### Calculated volume per atom and density of crystals of space group P-31m

For 11 crystals of space group P-31m, the volume per atom and density were calculated with r2SCAN. The program used was VASP 6.6.1. The table below shows the results. Only the mean atomic mass does not come from the calculations. It is computed from the formula.

| crystal | volume per atom (Å³) | density (g/cm³) | mean atomic mass (u) |
|---|---|---|---|
| MgZnTe2 | 25.1 | 5.713 | 86 |
| Zr10AlSnPb6 | 22.7 | 9.363 | 128 |
| Mo2Si | 17.6 | 6.913 | 73 |
| Ag5Pb2O6 | 15.3 | 8.768 | 81 |
| Nb2PbO6 | 14.5 | 6.233 | 54 |
| CaTa2O6 | 13.3 | 6.886 | 55 |
| Nb6C5S | 12.0 | 7.509 | 54 |
| CaAs2O6 | 11.5 | 4.568 | 32 |
| MgW2O6 | 11.1 | 8.076 | 54 |
| CdAs2O6 | 11.1 | 5.937 | 40 |
| Li2HfF6 | 10.7 | 5.288 | 34 |

The volume per atom and the mean atomic mass tend to rise together: a larger volume per atom usually goes with a higher mean atomic mass. Compare CaAs2O6 and MgW2O6. CaAs2O6 has the larger volume per atom, 11.5 Å³ against 11.1 Å³. Its mean atomic mass, however, is lower: 32 u against 54 u. The 6 crystals that contain oxygen have a mean volume per atom of 12.8 Å³. The mean for the other crystals is 17.6 Å³.